# Computed formation energy and longitudinal speed of sound in crystals of space group Pmn2_1

This table holds 8 crystals of space group Pmn2_1. The formation energy and longitudinal speed of sound shown for each were calculated with r2SCAN in the unnamed code.

\begin{tabular}{lrr}
\hline
crystal & formation energy (eV/atom) & longitudinal speed of sound (km/s) \\
\hline
GdYSc2O6 & -3.837 & 7.2 \\
TiWN & -0.908 & 6.5 \\
Al2AsP & -0.686 & 6.9 \\
PdPtSi2 & -0.614 & 5.3 \\
FeTeSe & -0.158 & 5.4 \\
FePI & 0.102 & 5.2 \\
FeAsI & 0.124 & 4.8 \\
FeSbI & 0.170 & 4.4 \\
\hline
\end{tabular}

No crystal in the table has a longitudinal speed of sound above that of GdYSc2O6 (7.2 km/s) or below that of FeSbI (4.4 km/s). Crystals with a higher formation energy mostly have a lower longitudinal speed of sound. Not every pair fits. The longitudinal speed of sound of Al2AsP is higher than that of TiWN (6.9 km/s against 6.5 km/s), although the formation energy of Al2AsP is higher (-0.686 eV/atom against -0.908 eV/atom). A mean longitudinal speed of sound of 5.0 km/s holds for the 4 crystals that contain iron, and one of 6.5 km/s for all others.